Calculated band gaps for crystals that contain aluminium

For this table we calculated the band gaps of 13 crystals that contain aluminium, using PBE+SOC as implemented in GPAW. The geometries going into these calculations come from a prior relaxation with PBE. Keep in mind that the mean atomic mass comes from the chemical formula, not from the calculations.

| crystal | mean atomic mass (u) | band gap (eV) |
|---|---|---|
| InAlSb2 (R3m) | 96.33 | 0.00 |
| NbAl2Ru3 (P-3m1) | 75.01 | 0.00 |
| AlSb (zinc blende) | 74.37 | 1.00 |
| Al2CuRu3 (P-3m1) | 70.12 | 0.00 |
| Ti3AlGe2 (P6_3/mmc) | 52.64 | 0.00 |
| Al2BAs3 (P3m1) | 48.26 | 0.24 |
| Al2CuAgS4 (I-4) | 44.20 | 1.56 |
| InAlN2 (P3m1) | 42.45 | 0.87 |
| Sc2AlInN4 (C2/m) | 35.97 | 1.62 |
| Sc2AlInN4 (Cmmm) | 35.97 | 0.96 |
| YSc2AlN4 (C2/m) | 32.73 | 0.41 |
| Ti3AlC2 (P6_3/mmc) | 32.43 | 0.00 |
| Ti3AlB2 (P6_3/mmc) | 32.03 | 0.00 |

For these crystals, mean atomic mass and band gap vary largely independently of each other. Although NbAl2Ru3 and AlSb match closely in mean atomic mass, at 75.01 u and 74.37 u, they differ clearly in band gap, at 0.00 eV and 1.00 eV. Grouping the rows helps here: the crystals that contain titanium, 3 in all, have a mean band gap of 0.00 eV, and the others have a mean of 0.67 eV.

These calculations cover properties, not whether a crystal can be made, and some of the crystals listed are purely hypothetical.